**Results for crystals of space group R3m that contain selenium: band gap and density**

For 10 crystals of space group R3m that contain selenium, we calculated the band gap and density with PBEsol, using SIESTA 5.4.2. The results are collected in the following table.

| crystal | band gap (eV) | density (g/cm³) |
|---|---|---|
| AuSbSe2 | 0.000 | 8.611 |
| Mg2Zn3Te3Se2 | 0.767 | 4.644 |
| MgHgSe2 | 0.372 | 5.641 |
| NiCuTeSe | 0.000 | 7.775 |
| Hg4TeSeS2 | 0.000 | 7.763 |
| ZnHgSeS | 0.329 | 6.448 |
| Cd4TeSeS2 | 0.000 | 5.344 |
| MgSe | 2.618 | 3.214 |
| Zn4TeSeS2 | 0.312 | 4.893 |
| Zn4PbSeS4 | 0.617 | 4.952 |

- The density and the band gap tend to move in opposite directions: where the density is higher, the band gap is usually smaller.
- MgHgSe2 and Zn4TeSeS2 go against this tendency. With a density of 5.641 g/cm³, MgHgSe2 is above Zn4TeSeS2 (4.893 g/cm³), while the band gap of MgHgSe2, 0.372 eV, is larger than that of Zn4TeSeS2, 0.312 eV.
- Among the entries, 3 crystals contain magnesium. Their density averages 4.500 g/cm³, and that of the other crystals 6.541 g/cm³.